## Minimum optical phonon frequency, volume per atom and density in a set of crystals that contain carbon

The table lists 9 crystals that contain carbon. For each, it gives the minimum optical phonon frequency, volume per atom and density. All values were calculated with rVV10 in the unnamed code.

| crystal | structure | min. optical phonon at Γ (cm⁻¹) | volume per atom (Å³) | density (g/cm³) |
|---|---|---|---|---|
| C5Br4 | P2_1/c | 20.7 | 20.954 | 3.343 |
| Te2H16C11 | P-1 | 21.6 | 10.134 | 2.280 |
| C4S3Br4 | P-1 | 26.2 | 22.337 | 3.135 |
| H3SeC4 | P2_1/c | 31.9 | 12.020 | 2.245 |
| C4S3F4 | P-1 | 36.3 | 15.640 | 2.126 |
| H2C6S2I2O | P-1 | 36.7 | 16.719 | 3.117 |
| H7C14IN2 | P-1 | 42.1 | 11.095 | 2.059 |
| C4S3Cl4 | P-1 | 42.4 | 20.313 | 2.126 |
| H4C9N2O | C2/m | 52.3 | 9.592 | 1.689 |

There is an inverse trend here. Where the density is higher, the minimum optical phonon frequency is mostly lower. Not every pair fits. H2C6S2I2O has the higher density, 3.117 g/cm³ compared with 2.245 g/cm³ for H3SeC4. Its minimum optical phonon frequency, 36.7 cm⁻¹, is higher than the 31.9 cm⁻¹ of H3SeC4. One element moves down its group in C4S3F4 36.3 cm⁻¹, C4S3Cl4 42.4 cm⁻¹, C4S3Br4 26.2 cm⁻¹. The minimum optical phonon frequency rises at some steps and falls at others. Calculations like these leave one question open. Can each crystal actually be made? They do not say, and some crystals here are only predicted.